What we had here were 12 crystals that contain nitrogen, and for each of them we calculated the Young's modulus, formation energy, bulk modulus and Debye temperature with PET-OMAD-S+D3(BJ), using UPET.

```
crystal	structure	Young's modulus (GPa)	formation energy (eV/atom)	bulk modulus (GPa)	elastic Debye temperature (K)
Sc2AlGa2N5	R3m	381.64	-1.269	229.18	816.10
Sc3Ga2N5	C2/m	345.13	-1.420	219.26	760.25
YScGa2N4	R-3m	208.43	-1.134	205.55	530.97
YAl2InN4	R3m	319.71	-1.042	200.05	689.69
YSc2N3	P-3m1	370.32	-2.116	197.91	791.72
YSc2N3	I4/mmm	363.89	-2.095	192.47	786.83
YSc2InN4	C2/m	299.23	-1.565	191.03	644.05
Y2ScAlN4	P2/m	296.26	-1.763	187.64	683.64
Ti3Si3N8	P-6	130.53	-1.295	176.78	550.07
ScAl3In4N8	Pm	160.48	-0.759	160.34	467.74
Mg5ZnAl4N8	P1	203.31	-1.038	139.60	718.84
MgSnN2	R3m	147.04	-0.428	126.73	458.58
```

We saw Debye temperature follow Young's modulus in the main, so that a higher Young's modulus usually went with a higher Debye temperature. One exception was YSc2InN4 against Mg5ZnAl4N8. YSc2InN4 had the higher Young's modulus (299.23 GPa against 203.31 GPa), yet its Debye temperature was lower, 644.05 K against 718.84 K.

When we split the table, the 8 crystals that contain scandium averaged a Young's modulus of 303.17 GPa and the rest one of 200.15 GPa. For Young's modulus, the range ran from 130.53 GPa for Ti3Si3N8 up to 381.64 GPa for Sc2AlGa2N5.